# Results for crystals that contain gold: formation energy, density and volume per atom

Collected below are the formation energy, density and volume per atom of 15 crystals that contain gold, obtained from WC calculations carried out with SIESTA 5.4.2. Strictly speaking, the mean atomic mass is not an outcome of the calculations but a consequence of the composition given by the formula.

| crystal | structure | formation energy (eV/atom) | mean atomic mass (u) | density (g/cm³) | volume per atom (Å³) |
|---|---|---|---|---|---|
| AuSn2Bi | P-3m1 | −0.02 | 160.8 | 9.706 | 27.518 |
| CuAuSn8 | C222 | −0.06 | 121.0 | 8.175 | 24.581 |
| InAu | NiAs type | −0.14 | 155.9 | 11.649 | 22.221 |
| CuAu2Sn3 | R-3c | −0.08 | 135.6 | 10.478 | 21.489 |
| Ca4InAuN2 | Amm2 | −0.96 | 62.5 | 5.117 | 20.285 |
| GaAuPdSb | P3m1 | −0.24 | 123.7 | 10.321 | 19.905 |
| Ca2AuN | Cmcm | −1.00 | 72.8 | 6.323 | 19.114 |
| AlGaAu | half-Heusler | −0.31 | 97.9 | 8.731 | 18.618 |
| InAgAu2 | Pmm2 | −0.14 | 154.2 | 13.983 | 18.307 |
| Ag3Au | P-6m2 | −0.02 | 130.1 | 12.697 | 17.020 |
| LiTa2Au | Pmmm | 0.23 | 141.5 | 14.412 | 16.298 |
| Cu3AuAs2 | P-4m2 | 0.14 | 89.6 | 9.716 | 15.310 |
| Mn3Zn4Au | Cmmm | −0.03 | 77.9 | 9.536 | 13.568 |
| Y2AuO4 | I4/mmm | −2.61 | 62.7 | 7.761 | 13.412 |
| Cu3Au | P-6m2 | 0.11 | 96.9 | 12.128 | 13.267 |

A higher mean atomic mass generally goes along with a higher density in this table. A comparison of AuSn2Bi with Ag3Au runs the other way. With 160.8 u against 130.1 u, the mean atomic mass of AuSn2Bi is higher, while its density, 9.706 g/cm³ against 12.697 g/cm³, is lower. Although the atoms of AuSn2Bi are heavier on average than those of Ag3Au, AuSn2Bi has the lower density. Each atom takes up more room, 27.518 Å³ against 17.020 Å³. Density being mean atomic mass divided by volume per atom, this difference in volume decides the matter. Within this set, LiTa2Au shows the highest density and Ca4InAuN2 the lowest.